# Mean nearest-neighbour distance and work function of films that contain titanium

The following table gathers 9 films that contain titanium. For each of them, the mean nearest-neighbour distance and work function were obtained by calculation with PBE in CP2K.

| crystal | crystal structure | film | mean nearest-neighbour distance (Å) | work function (eV) |
|---|---|---|---|---|
| TiAl2(001) | – | 12 Å, Al at the surface | 2.7154 | 4.220 |
| HfTiSi2(010) | – | 8 Å, Hf at the surface | 2.6279 | 3.650 |
| TiRu2W(110) | P4/mmm | 12.5 Å | 2.6158 | 4.519 |
| Ti2PdSi2Ge(010) | – | 9 Å, Pd at the surface | 2.5790 | 4.277 |
| TiNbSi2(100) | Immm | 7.2 Å | 2.5717 | 4.029 |
| TiNbSi4(110) | F222 | 4.1 Å | 2.5028 | 4.149 |
| TiNiGe(100) | Pnma | 12.3 Å | 2.4033 | 2.814 |
| Ti2NbN3(010) | Immm | 4.3 Å | 2.1085 | 2.850 |
| TiN(001) | rock salt | 10.4 Å | 2.0785 | 2.920 |

Crystals with a larger mean nearest-neighbour distance tend to have a larger work function as well, though the rule is not without exceptions. TiAl2(001) is an exception: its mean nearest-neighbour distance is larger than that of TiRu2W(110) (2.7154 Å against 2.6158 Å), yet its work function is smaller, 4.220 eV against 4.519 eV.

The comparison of HfTiSi2(010) with Ti2PdSi2Ge(010) likewise runs against the trend. The mean nearest-neighbour distance of HfTiSi2(010) is larger (2.6279 Å versus 2.5790 Å), but its work function of 3.650 eV is smaller than the 4.277 eV of Ti2PdSi2Ge(010). The largest mean nearest-neighbour distance in the table belongs to TiAl2(001) (2.7154 Å), the smallest to TiN(001) (2.0785 Å). The mean nearest-neighbour distance of HfTiSi2(010) (2.6279 Å) is close to that of TiRu2W(110) (2.6158 Å). Their work function, however, differs clearly, 3.650 eV against 4.519 eV.